**Table of formation energy, density and mean nearest-neighbour distance for crystals that contain manganese**

In this exercise we work with 13 crystals that contain manganese, whose formation energy, density and mean nearest-neighbour distance were computed at the SevenNet-l3i5 level in SevenNet 0.13.0. Only the mean atomic mass was obtained without calculation, simply from the formula.

```
crystal,formation energy (eV/atom),density (g/cm³),mean atomic mass (u),mean nearest-neighbour distance (Å)
KMnI3 (P6_3/mmc),-0.96,3.983,94.95,3.13
Y2Mn2AlSb (Amm2),-0.36,5.599,72.74,2.77
MnSb (zinc blende),0.39,4.939,88.35,2.68
MnPtSe2 (P-3m1),-0.19,8.565,101.99,2.66
MnCu7Sb4 (Amm2),0.03,8.169,82.23,2.64
Mn4Hg2TeSe5 (P3m1),-0.30,5.551,95.28,2.61
Mn3Pt (Cu3Au type),-0.03,12.072,89.97,2.60
Mn2Ni2Te2SeS (P3m1),-0.17,6.379,74.19,2.52
MnFeNi2 (Pmmm),-0.06,8.411,57.04,2.50
MnNi6Pt (P4/mmm),-0.07,10.890,75.27,2.49
MnNi (WC type),0.06,8.709,56.82,2.47
Mn3FeSi4 (R3),-0.50,6.052,41.62,2.28
Mn3GaC (Pm-3m),-0.17,7.308,49.31,2.07
```

Of all entries, KMnI3 shows the largest mean nearest-neighbour distance (3.13 Å), while Mn3GaC shows the smallest (2.07 Å). If the rows are compared pairwise, the one with the higher mean atomic mass usually also has the larger mean nearest-neighbour distance. Mn3Pt runs against this trend. Its mean atomic mass is higher than that of Y2Mn2AlSb (89.97 u against 72.74 u), yet its mean nearest-neighbour distance is smaller (2.60 Å against 2.77 Å). Mn4Hg2TeSe5 and MnSb do not follow the tendency either. Here Mn4Hg2TeSe5 has the higher mean atomic mass, at 95.28 u against 88.35 u for MnSb, while its mean nearest-neighbour distance is smaller, with 2.61 Å against 2.68 Å.